## Crystals of four elements: band gap, volume per atom and density

Using PBE+U in Quantum ESPRESSO, we calculated the band gap, volume per atom and density of 6 crystals of four elements, and the results are listed below. The mean atomic mass is not a calculated result. It follows directly from the formula.

```
crystal    structure  band gap (eV)  volume per atom (Å³)  mean atomic mass (u)  density (g/cm³)
Ba2TiSnO6       P4mm          2.102                  14.1                  53.7             6.34
Ba2TiSnO6       Amm2          1.802                  14.1                  53.7             6.33
Ba2HfTiO6      Fm-3m          2.689                  14.0                  59.7             7.10
Sr2ZrTiO6       I4/m          2.857                  13.2                  41.0             5.16
Sr2ZrTiO6      Fm-3m          2.593                  13.3                  41.0             5.11
V2BiSbO8        P422          1.146                  12.7                  46.7             6.12
```

For band gap, the extremes are Sr2ZrTiO6 (I4/m) (2.857 eV), with the largest value, and V2BiSbO8 (1.146 eV), with the smallest value. There is no obvious link between mean atomic mass and band gap among these crystals.